For 16 point defects in crystals that contain hafnium, we calculated the distance to the site's neighbours, maximum atomic spin moment and gap between filled and empty levels using PBEsol as implemented in the unnamed code, and the results are collected here.

```json
[
  {"crystal": "HfPbO3", "crystal structure": "R3c", "defect": "Ag-doped, cell of 30 atoms", "mean distance to neighbours (Å)": 2.62, "max. spin moment of an atom (μB)": 0.2, "gap between filled and empty levels (eV)": 0.000},
  {"crystal": "HfNF", "crystal structure": "half-Heusler", "defect": "Y-doped, cell of 48 atoms", "mean distance to neighbours (Å)": 2.31, "max. spin moment of an atom (μB)": 0.1, "gap between filled and empty levels (eV)": 0.000},
  {"crystal": "HfO2", "crystal structure": "Pca2_1", "defect": "12.5% Y", "mean distance to neighbours (Å)": 2.28, "max. spin moment of an atom (μB)": 0.1, "gap between filled and empty levels (eV)": 0.000},
  {"crystal": "ZrHfO4", "crystal structure": "P-4m2", "defect": "25% Bi", "mean distance to neighbours (Å)": 2.21, "max. spin moment of an atom (μB)": 0.1, "gap between filled and empty levels (eV)": 0.092},
  {"crystal": "Hf3TiO8", "crystal structure": "P-43m", "defect": "Y-doped, cell of 48 atoms", "mean distance to neighbours (Å)": 2.11, "max. spin moment of an atom (μB)": 0.0, "gap between filled and empty levels (eV)": 0.000},
  {"crystal": "Hf3N2O3", "crystal structure": "Cmcm", "defect": "Nb-doped, cell of 32 atoms", "mean distance to neighbours (Å)": 2.09, "max. spin moment of an atom (μB)": 0.4, "gap between filled and empty levels (eV)": 0.000},
  {"crystal": "HfSnO4", "crystal structure": "Pmma", "defect": "12.5% N", "mean distance to neighbours (Å)": 2.02, "max. spin moment of an atom (μB)": 0.6, "gap between filled and empty levels (eV)": 0.637},
  {"crystal": "HfTiO4", "crystal structure": "F-43m", "defect": "Ag-doped, cell of 24 atoms", "mean distance to neighbours (Å)": 1.98, "max. spin moment of an atom (μB)": 0.8, "gap between filled and empty levels (eV)": 0.219},
  {"crystal": "HfGe2N4", "crystal structure": "Cc", "defect": "C-doped, cell of 28 atoms", "mean distance to neighbours (Å)": 1.95, "max. spin moment of an atom (μB)": 0.3, "gap between filled and empty levels (eV)": 0.277},
  {"crystal": "ZrHfTi2O8", "crystal structure": "Cmm2", "defect": "25% V", "mean distance to neighbours (Å)": 1.94, "max. spin moment of an atom (μB)": 0.7, "gap between filled and empty levels (eV)": 0.033},
  {"crystal": "ZrHfSi2O8", "crystal structure": "Cm", "defect": "12.5% V", "mean distance to neighbours (Å)": 1.94, "max. spin moment of an atom (μB)": 0.7, "gap between filled and empty levels (eV)": 0.498},
  {"crystal": "BaHfSO2", "crystal structure": "P4mm", "defect": "Fe-doped, cell of 40 atoms", "mean distance to neighbours (Å)": 1.92, "max. spin moment of an atom (μB)": 2.7, "gap between filled and empty levels (eV)": 0.597},
  {"crystal": "HfTiPb2O6", "crystal structure": "Pmm2", "defect": "V-doped, cell of 40 atoms", "mean distance to neighbours (Å)": 1.91, "max. spin moment of an atom (μB)": 0.6, "gap between filled and empty levels (eV)": 0.461},
  {"crystal": "ZrHfGe2O8", "crystal structure": "I-4", "defect": "Ga-doped, cell of 24 atoms", "mean distance to neighbours (Å)": 1.86, "max. spin moment of an atom (μB)": 0.1, "gap between filled and empty levels (eV)": 0.000},
  {"crystal": "HfSiO4", "crystal structure": "I4_1/amd", "defect": "Zn-doped, cell of 48 atoms", "mean distance to neighbours (Å)": 1.83, "max. spin moment of an atom (μB)": 0.3, "gap between filled and empty levels (eV)": 0.049},
  {"crystal": "HfGeO4", "crystal structure": "I4_1/a", "defect": "N-doped, cell of 24 atoms", "mean distance to neighbours (Å)": 1.83, "max. spin moment of an atom (μB)": 0.5, "gap between filled and empty levels (eV)": 0.766}
]
```

As a general tendency, the gap between filled and empty levels is larger in crystals whose maximum atomic spin moment is larger. For Nb-doped Hf3N2O3 and ZrHfO4 with 25% Bi the pattern is reversed: Nb-doped Hf3N2O3 leads in maximum atomic spin moment (0.4 μB against 0.1 μB), yet its gap between filled and empty levels is smaller (0.000 eV against 0.092 eV).